Bulk modulus, Poisson's ratio and minimum optical phonon frequency of crystals of four elements

This entry lists 8 crystals of four elements together with their bulk modulus, Poisson's ratio and minimum optical phonon frequency, which I obtained from PBE calculations in VASP.

| crystal | bulk modulus (GPa) | Poisson's ratio | min. optical phonon at Γ (cm⁻¹) |
|---|---|---|---|
| Sr2HfSnO6 (P4/m) | 148 | 0.245 | 54 |
| InBPN (R3m) | 124 | 0.254 | 142 |
| ZnSnAsP (Pmm2) | 59 | 0.257 | 66 |
| Al4SbAs2P (P3m1) | 64 | 0.262 | 48 |
| Al3GaP2N2 (Pm) | 120 | 0.265 | 116 |
| MgZnCd2Te4 (Cm) | 37 | 0.323 | 34 |
| ZnHgSeS (Pmm2) | 54 | 0.331 | 35 |
| ZnAlInS4 (R3m) | 75 | 0.338 | 57 |

Where the bulk modulus is higher, the minimum optical phonon frequency tends to be higher too, with some exceptions. Sr2HfSnO6 does not fit this: its bulk modulus is higher than that of ZnSnAsP (148 GPa against 59 GPa), yet its minimum optical phonon frequency is lower (54 cm⁻¹ against 66 cm⁻¹).